**Computed electron affinity and surface energy of selected films that contain mercury**

The table lists the electron affinity and surface energy of 8 films that contain mercury, calculated with PBE in VASP.

```
crystal	crystal structure	film	electron affinity (eV)	surface energy (J/m²)
ZnHgBiBr(11-20)	P3m1	4.7 Å	3.8	0.04
Hg2PBr(11-20)	R3m	8.7 Å	4.1	0.02
CdHgS2(11-20)	P3m1	6.3 Å	4.3	0.24
Zn4HgTeSe4(100)	Imm2	6.3 Å	4.1	0.27
Na2HgO2(100)	I4/mmm	5.2 Å	3.4	0.63
ZnCdHgTe3(010)	Cm	4.6 Å	3.6	0.13
CdHgSeS(11-20)	R3m	8.6 Å	4.6	0.20
Hg3TeSeS(11-20)	P3m1	6.7 Å	4.6	0.12
```

In this set, electron affinity and surface energy do not appear to be related in any clear way. The mean electron affinity is 4.5 eV among the 3 crystals that contain sulfur and 3.8 eV among the remainder.